Effective hole mass, Young's modulus and elastic constant C11 across crystals of space group P4/nmm

The table lists effective hole mass, Young's modulus and elastic constant C11 for 10 crystals of space group P4/nmm. All values were calculated with PBEsol in VASP 6.6.1.

```
crystal  hole mass (mₑ)  Young's modulus (GPa)  C11 (GPa)
NaSrP             0.174                   29.2      62.46
PbHCl             0.370                   57.7      83.32
LaTeF             0.378                   98.1     118.45
CsMgBi            0.392                   27.3      42.21
RbMgSb            0.478                   34.6      52.36
CaHfN2            0.578                   78.2     146.31
BaLiTeF           0.625                   56.7      78.29
BaAgSF            0.764                   74.5     110.95
SrClF             1.436                   69.1      93.32
RbKS              1.730                   20.9      30.98
```

Crystals with a higher Young's modulus tend to have a higher elastic constant C11. LaTeF and CaHfN2 go against this. LaTeF has the higher Young's modulus (98.1 GPa against 78.2 GPa) but the lower elastic constant C11 (118.45 GPa against 146.31 GPa). CaHfN2 has the highest elastic constant C11 in the table, 146.31 GPa. RbKS has the lowest elastic constant C11, 30.98 GPa.